Calculated values of density of states near the Fermi level, work function and surface energy for 8 films that contain nitrogen follow. Method: PBE, program: VASP.

| crystal | crystal structure | film | DOS within 0.2 eV of the Fermi level (states/eV per atom) | work function (eV) | surface energy (J/m²) |
|---|---|---|---|---|---|
| TaVN2(100) | Imm2 | 8.6 Å | 0.66 | 4.267 | 3.051 |
| V2CN(110) | P4/mmm | 10.3 Å | 0.71 | 4.113 | 1.037 |
| VN(11-20) | WC type | 4.1 Å | 1.07 | 3.998 | 3.209 |
| ScV2BrN2(11-20) | P-6m2 | 9.4 Å | 0.68 | 3.592 | 0.481 |
| Zr2CN(10-10) | P-3m1 | 11.2 Å | 0.54 | 3.047 | 2.313 |
| HfTi2CN2(010) | Immm | 6.7 Å | 0.30 | 2.949 | 1.327 |
| Hf2CN(110) | P4/mmm | 6.9 Å | 0.24 | 2.855 | 1.572 |
| HfN(001) | rock salt | 11.4 Å | 0.31 | 2.284 | 1.438 |

The work function ranges from 2.284 eV for HfN(001) to 4.267 eV for TaVN2(100). Where the work function is larger, the density of states near the Fermi level is usually higher too. TaVN2(100) and VN(11-20) go against this: TaVN2(100) has the larger work function (4.267 eV against 3.998 eV), yet its density of states near the Fermi level is lower, 0.66 states/eV per atom against 1.07 states/eV per atom.